**Computed volume per atom and electronic permittivity of selected crystals that contain chlorine**

We calculated the volume per atom and electronic permittivity of 15 crystals that contain chlorine with r2SCAN+D3(BJ), using the unnamed plane-wave code. The results are collected in the table. The mean atomic mass column needs no calculation, since it follows from the formula alone.

```
crystal             mean atomic mass (u)  volume per atom (Å³)  electronic relative permittivity
SrCl2 (Pnnm)                          53                  31.8                               2.6
ScBr2Cl (Pm)                          60                  30.2                               3.5
LaBr2Cl (Pm)                          84                  29.4                               4.0
LaScBr4Cl2 (Pm)                       72                  29.3                               3.9
NbCl5 (P2_1/c)                        45                  29.1                               3.2
AsCl5 (P2_1/c)                        42                  29.1                               2.9
Ag4Br3Cl (P-43m)                      88                  28.9                               3.9
SrCl2 (fluorite)                      53                  28.0                               2.8
Ag4BrCl3 (P-43m)                      77                  27.1                               3.7
AgCl (zinc blende)                    72                  26.3                               3.6
CdCl2 (R-3m)                          61                  24.8                               3.3
CdCl2 (CdI2 type)                     61                  24.8                               3.3
BaClF (P4/nmm)                        64                  23.1                               2.8
SrClF (P4/nmm)                        47                  19.5                               2.8
CaClF (P4/nmm)                        32                  16.8                               2.9
```

Of the crystals in the table, LaBr2Cl has the highest electronic permittivity (4.0) and SrCl2 (Pnnm) the lowest (2.6). Crystals with a higher mean atomic mass mostly have a higher electronic permittivity as well. Compare SrCl2 (Pnnm) with CaClF. The mean atomic mass of SrCl2 (Pnnm) is higher (53 u against 32 u), while its electronic permittivity is lower (2.6 against 2.9), contrary to the tendency. Another such case is BaClF compared with NbCl5. The mean atomic mass of BaClF, 64 u, is higher than the 45 u found for NbCl5, yet the electronic permittivity of BaClF (2.8) is lower than that of NbCl5 (3.2).